The table below lists the minimum optical phonon frequency and band gap of 6 crystals that contain selenium, all calculated with rev-vdW-DF2 in VASP.

| crystal | structure | min. optical phonon at Γ (cm⁻¹) | band gap (eV) |
|---|---|---|---|
| InSe | P6_3/mmc | 10.8 | 0.2 |
| CrMoSe4 | P-6m2 | 23.6 | 0.4 |
| HgGeSe | P3m1 | 55.2 | 0.0 |
| CdPbSeS | R3m | 59.8 | 0.7 |
| AlSe | C2/m | 112.2 | 1.3 |
| B2SeC | P3m1 | 166.4 | 0.6 |

If you sort the table by minimum optical phonon frequency, you will find that a higher minimum optical phonon frequency generally means a larger band gap. Look at HgGeSe and InSe to see that the rule is not strict: HgGeSe has a higher minimum optical phonon frequency (55.2 cm⁻¹ against 10.8 cm⁻¹), but a smaller band gap (0.0 eV against 0.2 eV). The band gap is largest for AlSe (1.3 eV) and smallest for HgGeSe (0.0 eV).